For 13 crystals of space group Fmm2, the maximum atomic spin moment and band gap on the k-point mesh given below were calculated with r2SCAN, using VASP. These calculations used structures relaxed in advance with PBE+U. Gaps under 0.1 eV are given as zero. The mean atomic mass is determined by the formula and requires no calculation.

```
crystal      mean atomic mass (u)  max. spin moment of an atom (μB)  gap on the k-point mesh (eV)
Ba4Cr6MoO16                  44.9                              2.73                          0.61
Cd4Fe6O13                    43.2                              3.97                          1.54
Co6Cu4SO12                   36.2                              2.76                          0.00
Sr4Ni6MoO16                  39.1                              1.81                          0.87
Ba2Sr2V3O10                  44.9                              1.08                          0.00
Sr2VMoO6                     41.8                              1.54                          0.00
Ca4Fe6O13                    30.6                              3.97                          2.24
Sr4Fe6SeO16                  37.8                              3.97                          2.14
Ca4ScV2O9                    28.2                              1.41                          0.00
Ba4Cr2Co2O9                  53.8                              2.80                          1.31
Ba4V6MoO16                   44.7                              1.73                          0.65
Ba4Ni6MoO16                  46.4                              1.81                          0.63
Ca4Mn6WO16                   34.4                              3.54                          0.47
```

In general, the band gap on the k-point mesh is larger where the maximum atomic spin moment is larger. Although Co6Cu4SO12 has a larger maximum atomic spin moment than Ba4V6MoO16 (2.76 μB and 1.73 μB), its band gap on the k-point mesh of 0.00 eV is smaller than the 0.65 eV of Ba4V6MoO16. The 3 crystals that contain iron have a mean maximum atomic spin moment of 3.97 μB, the others a mean of 2.12 μB.